For 8 crystals that contain sulfur, the effective electron mass and minimum direct gap were calculated with BLYP. The calculations were run in Quantum ESPRESSO 7.5, and the results are collected in the table below. The structures were not relaxed at the level used here. They were relaxed beforehand with PBEsol. Unlike the other columns, the mean atomic mass comes from the formula alone.

| crystal | electron mass (mₑ) | mean atomic mass (u) | minimum direct gap (eV) |
|---|---|---|---|
| KLiH2S2 (P-4m2) | 0.5 | 18.70 | 3.21 |
| MgS (P6_3mc) | 0.3 | 28.18 | 3.61 |
| LiZnPS4 (I-4) | 1.3 | 33.08 | 3.05 |
| ZrSO (P-4m2) | 1.1 | 46.43 | 1.52 |
| ZnS (P6_3mc) | 0.2 | 48.72 | 2.24 |
| MgIn2S4 (spinel) | 0.4 | 54.60 | 1.83 |
| In2CdS4 (spinel) | 0.1 | 67.18 | 1.33 |
| CdS (P6_3mc) | 0.1 | 72.23 | 1.10 |

Crystals with a higher mean atomic mass tend to have a smaller effective electron mass. LiZnPS4 and KLiH2S2 run against this tendency. LiZnPS4 has the higher mean atomic mass (33.08 u against 18.70 u), yet its effective electron mass is larger (1.3 mₑ against 0.5 mₑ). ZrSO and MgS form a second exception. ZrSO has the higher mean atomic mass of the two, at 46.43 u against 28.18 u. Its effective electron mass, however, is larger than that of MgS, at 1.1 mₑ against 0.3 mₑ.